For 8 point defects in crystals that contain nitrogen I have put together the gap between filled and empty levels, outward shift of the neighbours and maximum shift of a host atom below. None of these numbers are measured. They come from PBE calculations run in VASP 6.6.1.

```
crystal     crystal structure                                                                        defect  gap between filled and empty levels (eV)  mean outward shift of neighbours (Å)  max. shift of a host atom (Å)
BN                   wurtzite                                             N-on-B antisite, cell of 36 atoms                                     1.516                                 0.063                          0.326
YSc6InN8                 Cmmm                      N vacancy (next to 1 In, 4 Sc and 1 Y), cell of 31 atoms                                     0.000                                 0.050                          0.225
AlGa5N6                  P31m                                    Ga vacancy (site 2 of 2), cell of 35 atoms                                     0.105                                 0.212                          0.217
Ga3InN4                  Amm2         In vacancy, −0.5% biaxial strain in the (010) plane, cell of 31 atoms                                     0.077                                 0.051                          0.118
Al2GaN3                  P3m1                                     N vacancy (site 5 of 6), cell of 47 atoms                                     0.000                                −0.027                          0.074
GaAlN2                   C222  Ga-on-Al antisite, −0.5% biaxial strain in the (110) plane, cell of 32 atoms                                     2.582                                 0.056                          0.056
Al3InN4                  P3m1                                     N vacancy (site 1 of 4), cell of 31 atoms                                     0.000                                 0.012                          0.053
Al2Ga3P3N2                R3m                             Ga-on-Al antisite (next to 1 N), cell of 30 atoms                                     0.000                                 0.026                          0.026
```

On the whole, the outward shift of the neighbours goes up with the gap between filled and empty levels: where the gap between filled and empty levels is larger, the outward shift of the neighbours is mostly larger too. The tendency does not hold for the Ga-on-Al antisite in GaAlN2 and the Ga vacancy in AlGa5N6. Although the Ga-on-Al antisite in GaAlN2 has a larger gap between filled and empty levels (2.582 eV against 0.105 eV), its outward shift of the neighbours (0.056 Å) is smaller than that of the Ga vacancy in AlGa5N6 (0.212 Å).